The following table covers 15 films that contain platinum. It shows their calculated surface energy and work function, obtained with PBEsol in Quantum ESPRESSO.

\begin{tabular}{lrrrr}
\hline
crystal & crystal structure & film & surface energy (J/m²) & work function (eV) \\
\hline
PdPtTe4(010) & C2/m & 8.1 Å & 0.837 & 4.805 \\
Pt2SiSn(100) & Pmn2\_1 & 3.6 Å & 1.101 & 4.350 \\
Ag3Pt(111) & Cu3Au type & 4.6 Å & 1.249 & 5.061 \\
Al4CuPt(101) & P4/mmm & 6.7 Å & 1.304 & 4.281 \\
Zn2PdPt(110) & Pmmm & 8.7 Å & 1.507 & 4.952 \\
YPt(001) & Pnma & 11.0 Å & 1.540 & 3.330 \\
AuPt3(001) & C2/c & 9.1 Å & 1.620 & 5.719 \\
NiPt5Si3(010) & Amm2 & 16.9 Å & 1.760 & 5.206 \\
Cu5Pt(010) & Cmmm & 10.8 Å & 1.911 & 4.652 \\
FePt(11-20) & R-3m & 4.0 Å & 2.354 & 4.920 \\
PtIrSi2(010) & Pmc2\_1 & 12.0 Å & 2.426 & 4.762 \\
PdPtW(100) & Imm2 & 5.5 Å & 2.536 & 5.000 \\
NiPtW(100) & Imm2 & 5.4 Å & 2.786 & 5.015 \\
PtRu(100) & Pmn2\_1 & 8.2 Å & 2.896 & 5.041 \\
PtRu2(001) & Immm & 4.1 Å & 3.401 & 4.351 \\
\hline
\end{tabular}

Put the surface energy column next to the work function column and no pattern appears. In this set there is no clear link between them. The largest work function in this set belongs to AuPt3(001), and the smallest work function belongs to YPt(001). Their values are 5.719 eV and 3.330 eV.